## Calculated Fermi velocity and density for a set of crystals that contain tin

We report Fermi velocity and density of 9 crystals that contain tin, all computed with PBE using GPAW.

```
crystal	structure	mean Fermi velocity (×10⁵ m/s)	density (g/cm³)
AgPd2Sn	F-43m	8.873	10.555
ZnInNiSn	P3m1	7.837	7.588
CdSnS2	P4/mmm	7.196	5.411
ZnSnS2	P4/mmm	6.955	5.420
SnSe	CsCl type	6.806	6.633
CdSnTeSe	P4/mmm	6.540	6.486
SnPb	Pmma	6.221	6.769
GeSnPbC	P3m1	6.117	7.364
Ni3Sn	Cu3Au type	1.625	9.435
```

Density and Fermi velocity show no clear relation in this table. Extremes of Fermi velocity: AgPd2Sn at 8.873 ×10⁵ m/s and Ni3Sn at 1.625 ×10⁵ m/s.

Densities from PBE are usually slightly too low, since its volumes are slightly larger than measured.